## Table of crystals that contain nickel: volume per atom and density of states near the Fermi level

With PBEsol in VASP, the volume per atom and density of states near the Fermi level were calculated for 7 crystals that contain nickel. The results are listed in the table.

| crystal | structure | volume per atom (Å³) | DOS within 0.2 eV of the Fermi level (states/eV per atom) |
|---|---|---|---|
| Co6NiPt | P4/mmm | 11.0 | 1.11 |
| Ni2SeO | R-3m | 11.4 | 0.76 |
| Al4CoNi3 | R-3m | 11.6 | 0.49 |
| NiPtRu2 | C2/m | 13.1 | 1.43 |
| Zn4Ni | I4/mmm | 15.8 | 0.41 |
| NiMoGe4 | R-3m | 16.2 | 0.45 |
| NiPb3P4 | I-42m | 24.9 | 0.25 |

At the top of the range in volume per atom stands NiPb3P4, with 24.9 Å³. At the bottom stands Co6NiPt, with 11.0 Å³. A tendency is seen between volume per atom and density of states near the Fermi level. Where the volume per atom is larger, the density of states near the Fermi level is mostly lower. Against this tendency, the density of states near the Fermi level of NiPtRu2 (1.43 states/eV per atom) is higher than that of Ni2SeO (0.76 states/eV per atom), although NiPtRu2 has a larger volume per atom (13.1 Å³ against 11.4 Å³).